Point defects in crystals that contain nickel, change in volume per atom and distance to the site's neighbours

8 point defects in crystals that contain nickel, change in volume per atom and distance to the site's neighbours. All values calculated with PBEsol in the unnamed code.

```
crystal   crystal structure                      defect  change in volume (%)  mean distance to neighbours (Å)
Ni3Pb2S2               R-3m  Ga-doped, cell of 28 atoms                 2.330                             2.38
ZnBe6Ni                R-3m  Ga-doped, cell of 32 atoms                 3.346                             2.53
NiPdGe2              P2_1/m                    12.5% Ga                -0.334                             2.59
AlNi              CsCl type  In-doped, cell of 32 atoms                 3.599                             2.66
Ni3Si            Cu3Au type  Cu-doped, cell of 32 atoms                 0.353                             2.46
Ni                      fcc  Be-doped, cell of 27 atoms                -0.959                             2.41
FeNi3            Cu3Au type  Bi-doped, cell of 32 atoms                 4.045                             2.62
NiSi2              fluorite  In-doped, cell of 48 atoms                 3.935                             2.62
```

The table shows a tendency toward a larger distance to the site's neighbours in crystals with a larger change in volume per atom. Compare Ga-doped Ni3Pb2S2 and NiPdGe2 with 12.5% Ga: change in volume per atom 2.330 % against -0.334 %, distance to the site's neighbours 2.38 Å against 2.59 Å. Here the larger change in volume per atom comes with a distance to the site's neighbours that is smaller. Of the crystals listed, In-doped AlNi has the largest distance to the site's neighbours and Ga-doped Ni3Pb2S2 the smallest.